Below are the work function, density of states near the Fermi level and net spin moment per atom of 11 films with (110) faces, all calculated in GPAW 26.7.0 at the RPBE level. The geometries come from an earlier relaxation with PBEsol.

| crystal | crystal structure | film | work function (eV) | DOS within 0.2 eV of the Fermi level (states/eV per atom) | net moment per atom (μB) |
|---|---|---|---|---|---|
| AlFeCo2(110) | – | 8 Å, Fe at the surface | 4.80 | 0.85 | 1.163 |
| Co3Cu2Si4(110) | – | 11 Å, Cu at the surface | 4.44 | 0.56 | 0.046 |
| VPtSi(110) | – | 8 Å, Si at the surface | 4.41 | 0.70 | 0.313 |
| FePd(110) | P4/mmm | 9.4 Å | 4.39 | 0.86 | 1.700 |
| FeCu(110) | P4/mmm | 3.5 Å | 4.35 | 1.07 | 1.442 |
| Ti2W3(110) | – | 11 Å, Ti at the surface | 4.29 | 1.10 | 0.184 |
| ZnCo2Sn(110) | P4/mmm | 4.3 Å | 4.28 | 1.25 | 0.647 |
| ScTaFeRu(110) | P4mm | 8.7 Å | 4.16 | 0.80 | 0.134 |
| Fe3Sn(110) | Fm-3m | 8.4 Å | 4.16 | 0.84 | 1.766 |
| TiAu(110) | Pmma | 3.6 Å | 3.73 | 1.00 | 0.700 |
| BaMnAu2(110) | P4/mmm | 4.9 Å | 2.47 | 0.51 | 1.194 |

At the extremes of work function stand AlFeCo2(110) with 4.80 eV and BaMnAu2(110) with 2.47 eV. Sorting by work function gives no clear order in net spin moment per atom. Co3Cu2Si4(110) and FePd(110) have nearly the same work function (4.44 eV, 4.39 eV) but clearly different net spin moments per atom (0.046 μB, 1.700 μB).